### Computed mean nearest-neighbour distance and net spin moment per atom across crystals of space group I4mm that contain nickel

Collected here are the mean nearest-neighbour distance and net spin moment per atom of 6 crystals of space group I4mm that contain nickel, as obtained from r2SCAN calculations in VASP 6.6.1.

```
crystal	mean nearest-neighbour distance (Å)	net moment per atom (μB)
MnFe2CoNi6Pd6	2.5337	1.170
CoNiPt	2.5242	1.025
Mn4Fe8CoNi3	2.4709	2.499
Mn4Fe8Co3Ni	2.4624	2.603
FeCoNi	2.4616	1.804
KNaNiF4	2.1059	0.000
```

With 2.5337 Å, MnFe2CoNi6Pd6 shows the largest mean nearest-neighbour distance of the set, whereas KNaNiF4, at 2.1059 Å, shows the smallest mean nearest-neighbour distance. Within this set, the mean nearest-neighbour distance and the net spin moment per atom do not follow each other in any clear way.